## Crystals that contain magnesium and their elastic constant C12, formation energy, volume per atom and elastic constant C44

For 17 crystals that contain magnesium, the table gives elastic constant C12, formation energy, volume per atom and elastic constant C44. The values come from SevenNet-0 calculations run in SevenNet 0.13.0.

```json
[
  {"crystal": "Mg5Cu2O7", "structure": "I4/mmm", "C12 (GPa)": 81.7, "formation energy (eV/atom)": -2.06, "volume per atom (Å³)": 9.64, "C44 (GPa)": 82.44},
  {"crystal": "MgZn4O5", "structure": "I-4m2", "C12 (GPa)": 67.4, "formation energy (eV/atom)": -1.70, "volume per atom (Å³)": 12.40, "C44 (GPa)": 64.17},
  {"crystal": "MgCuO2", "structure": "P-6m2", "C12 (GPa)": 138.0, "formation energy (eV/atom)": -1.58, "volume per atom (Å³)": 11.28, "C44 (GPa)": 63.76},
  {"crystal": "Mg5HgO6", "structure": "P-6m2", "C12 (GPa)": 122.7, "formation energy (eV/atom)": -2.19, "volume per atom (Å³)": 12.74, "C44 (GPa)": 58.32},
  {"crystal": "MgScGaC2", "structure": "P-4m2", "C12 (GPa)": 155.1, "formation energy (eV/atom)": 0.37, "volume per atom (Å³)": 14.88, "C44 (GPa)": 40.02},
  {"crystal": "MgZn4CdO6", "structure": "R3", "C12 (GPa)": 104.4, "formation energy (eV/atom)": -1.59, "volume per atom (Å³)": 13.07, "C44 (GPa)": 32.96},
  {"crystal": "MgSc4ZnN4F4", "structure": "F-43m", "C12 (GPa)": 90.0, "formation energy (eV/atom)": -2.13, "volume per atom (Å³)": 13.49, "C44 (GPa)": 32.44},
  {"crystal": "Mg2SiSnP4", "structure": "I-4", "C12 (GPa)": 54.4, "formation energy (eV/atom)": -0.38, "volume per atom (Å³)": 23.40, "C44 (GPa)": 30.79},
  {"crystal": "MgAu", "structure": "CsCl type", "C12 (GPa)": 80.6, "formation energy (eV/atom)": -0.62, "volume per atom (Å³)": 18.09, "C44 (GPa)": 28.75},
  {"crystal": "Mg6As3P", "structure": "R-3m", "C12 (GPa)": 34.6, "formation energy (eV/atom)": -0.51, "volume per atom (Å³)": 23.58, "C44 (GPa)": 28.67},
  {"crystal": "MgAg", "structure": "CsCl type", "C12 (GPa)": 57.2, "formation energy (eV/atom)": -0.23, "volume per atom (Å³)": 18.63, "C44 (GPa)": 27.65},
  {"crystal": "MgZn5S6", "structure": "R3", "C12 (GPa)": 52.2, "formation energy (eV/atom)": -0.90, "volume per atom (Å³)": 20.73, "C44 (GPa)": 24.80},
  {"crystal": "MgZn5Cd2S8", "structure": "P3m1", "C12 (GPa)": 47.7, "formation energy (eV/atom)": -0.82, "volume per atom (Å³)": 22.01, "C44 (GPa)": 19.82},
  {"crystal": "MgGeAs2", "structure": "I-42d", "C12 (GPa)": 46.3, "formation energy (eV/atom)": -0.29, "volume per atom (Å³)": 25.53, "C44 (GPa)": 16.66},
  {"crystal": "Mg2SeS", "structure": "R3m", "C12 (GPa)": 36.2, "formation energy (eV/atom)": -1.33, "volume per atom (Å³)": 25.02, "C44 (GPa)": 14.89},
  {"crystal": "MgZnCd3Te5", "structure": "R3m", "C12 (GPa)": 28.4, "formation energy (eV/atom)": -0.56, "volume per atom (Å³)": 34.58, "C44 (GPa)": 9.78},
  {"crystal": "MgHgO2", "structure": "R-3m", "C12 (GPa)": 45.6, "formation energy (eV/atom)": -1.51, "volume per atom (Å³)": 13.93, "C44 (GPa)": 2.19}
]
```

- Crystals with a higher elastic constant C12 mostly have a higher elastic constant C44 as well.
- The trend does not hold for MgScGaC2 and Mg5Cu2O7. Although the elastic constant C12 of MgScGaC2 is higher (155.1 GPa versus 81.7 GPa), its elastic constant C44 is lower (40.02 GPa versus 82.44 GPa).
- Another case runs against the tendency. The elastic constant C12 of MgZn4CdO6 (104.4 GPa) is higher than that of MgZn4O5 (67.4 GPa), whereas the elastic constant C44 of MgZn4CdO6 (32.96 GPa) is lower than the elastic constant C44 of MgZn4O5 (64.17 GPa).
- Of all entries, MgScGaC2 has the highest elastic constant C12 (155.1 GPa) and MgZnCd3Te5 the lowest (28.4 GPa).
- Close in elastic constant C12, at 81.7 GPa and 80.6 GPa, the crystals Mg5Cu2O7 and MgAu are far apart in elastic constant C44, at 82.44 GPa and 28.75 GPa.
- The 3 crystals that contain sulfur have a mean elastic constant C12 of 45.4 GPa, the others one of 79.0 GPa.

Calculations of this kind do not show whether all of these crystals can be made, and some exist only on paper.